**Computed net spin moment per atom and band gap on the k-point mesh of crystals of space group P-62m**

Calculations with r2SCAN in VASP supply the net spin moment per atom and band gap on the k-point mesh of 9 crystals of space group P-62m, and the table collects the results. Before these calculations, the crystal structures had been relaxed with a different method, namely PBE+U. Gaps under 0.1 eV are given as zero. While the other values are calculated, the mean atomic mass simply follows from the chemical formula of each crystal. It should be kept in mind that such calculations say nothing about whether every one of these crystals can be made. Some of them are known only on paper.

| crystal | net moment per atom (μB) | mean atomic mass (u) | gap on the k-point mesh (eV) |
|---|---|---|---|
| Ba3Mn3B2O12 | 0.45 | 40 | 0.44 |
| Ba3V3C2O12 | 0.25 | 39 | 0.00 |
| CsCrF4 | 0.17 | 43 | 1.99 |
| Ba4Fe3F14 | 0.19 | 47 | 1.32 |
| Ba3Cr3B2O12 | 0.30 | 39 | 0.00 |
| Ca5Mn4O12 | 0.67 | 29 | 0.82 |
| Ba2Sr2Co3F14 | 0.14 | 43 | 1.32 |
| Rb3Nb3Co2O12 | 0.00 | 42 | 1.56 |
| Sr4Fe3F14 | 0.57 | 37 | 1.20 |

Of all the crystals in the table, Ca5Mn4O12 has the largest net spin moment per atom, at 0.67 μB, whereas Rb3Nb3Co2O12 has the smallest net spin moment per atom, at 0.00 μB. A general trend links the two properties, in that a higher mean atomic mass usually comes with a smaller net spin moment per atom. Ba4Fe3F14 and Rb3Nb3Co2O12 run against this tendency. Ba4Fe3F14 has the higher mean atomic mass (47 u against 42 u), while its net spin moment per atom of 0.19 μB is larger than the 0.00 μB of Rb3Nb3Co2O12.